### Crystals of space group P-3m1: heat capacity at 300 K, Young's modulus, density and volume per atom

We calculate the heat capacity at 300 K, Young's modulus, density and volume per atom of 17 crystals of space group P-3m1 with PBEsol, using Quantum ESPRESSO, and collect the results in the table below.

| crystal | isobaric heat capacity at 300 K (J/(K·mol of atoms)) | Young's modulus (GPa) | density (g/cm³) | volume per atom (Å³) |
|---|---|---|---|---|
| CsRb2I3 | 27.5 | 19.2 | 4.423 | 42.830 |
| Cs2RbI3 | 27.5 | 19.3 | 4.574 | 44.295 |
| Cs2RbCl3 | 27.2 | 26.6 | 3.923 | 32.287 |
| Sc3Au2Pt | 25.2 | 113.3 | 10.950 | 18.296 |
| CsAu3Se2 | 25.0 | 16.8 | 8.296 | 29.414 |
| Y3Mg2Tl | 25.0 | 71.7 | 5.503 | 26.137 |
| SrCd2Sb2 | 24.9 | 47.6 | 6.240 | 29.589 |
| SrCd2As2 | 24.6 | 75.8 | 6.118 | 25.095 |
| SrZn2As2 | 24.3 | 86.1 | 5.620 | 21.758 |
| SrMg2Sb2 | 24.1 | 67.0 | 4.273 | 29.516 |
| La2S3 | 23.7 | 58.3 | 4.854 | 25.590 |
| CaAl2Si2 | 22.4 | 102.4 | 2.425 | 20.569 |
| La2O3 | 22.0 | 117.7 | 6.760 | 16.006 |
| Be2AlRh3 | 21.7 | 296.3 | 8.575 | 11.417 |
| SiGe | 21.6 | 130.6 | 3.933 | 21.259 |
| Y2O3 | 20.6 | 138.0 | 5.657 | 13.255 |
| VMoC2 | 19.1 | 506.4 | 7.330 | 9.680 |

Crystals that contain rubidium, 3 in number, reach a mean heat capacity at 300 K of 27.4 J/(K·mol of atoms), while the others reach 23.2 J/(K·mol of atoms). The data show a broad trend in which the heat capacity at 300 K is lower where the Young's modulus is higher. Sc3Au2Pt departs from this trend: its Young's modulus is higher than that of La2S3 (113.3 GPa against 58.3 GPa), yet its heat capacity at 300 K is higher (25.2 J/(K·mol of atoms) against 23.7 J/(K·mol of atoms)).